Results for crystals that contain magnesium: Debye temperature, maximum zone-centre phonon frequency without LO shift and Young's modulus

For 14 crystals that contain magnesium, the Debye temperature, maximum zone-centre phonon frequency without LO shift and Young's modulus given here were obtained from calculations with MACE-MPA-0, performed in MACE 0.3.16.

```
crystal              elastic Debye temperature (K)  max. phonon at Γ, no LO shift (cm⁻¹)  Young's modulus (GPa)
MgSc4ZnO8 (F-43m)                              616                                588.38                  182.1
Mg7Ta (Fm-3m)                                  320                                256.48                   63.4
Mg2HfSnO6 (R3)                                 507                                644.42                  193.1
Mg2Sc6O (Fm-3m)                                395                                331.47                   82.1
Mg4Se3S5 (P1)                                  276                                439.60                   44.2
MgIn3 (Cu3Au type)                             140                                155.68                   25.2
Mg2TiB6 (C2/m)                                1067                                757.75                  360.3
MgZn2HgO4 (Pm)                                 303                                506.07                   81.1
MgZn4CdO6 (P2/m)                               438                                528.63                  143.3
MgPbS2 (R-3m)                                  283                                258.87                   81.0
LiMgH2 (P4/mmm)                                650                               1502.29                   57.4
MgZr2ZnO6 (R3)                                 526                                695.59                  172.5
Mg2Co3Pd3C2 (P-4m2)                            378                                481.67                  140.2
Mg6SnO7 (R-3m)                                 572                                602.23                  157.8
```

Among the crystals in the table, LiMgH2 has the highest maximum zone-centre phonon frequency without LO shift, at 1502.29 cm⁻¹, and MgIn3 has the lowest maximum zone-centre phonon frequency without LO shift, at 155.68 cm⁻¹. Crystals with a higher Debye temperature generally have a higher maximum zone-centre phonon frequency without LO shift as well, although the relation is not strict. Mg7Ta and Mg4Se3S5 do not follow the tendency. The Debye temperature is 320 K for Mg7Ta and 276 K for Mg4Se3S5, so higher for Mg7Ta, while the maximum zone-centre phonon frequency without LO shift of Mg7Ta (256.48 cm⁻¹) is lower than that of Mg4Se3S5 (439.60 cm⁻¹). In the comparison of Mg2Sc6O with MgZn2HgO4, the expected relation is again not observed: Mg2Sc6O shows the higher Debye temperature (395 K versus 303 K), and yet its maximum zone-centre phonon frequency without LO shift of 331.47 cm⁻¹ is lower than the value of 506.07 cm⁻¹ for MgZn2HgO4.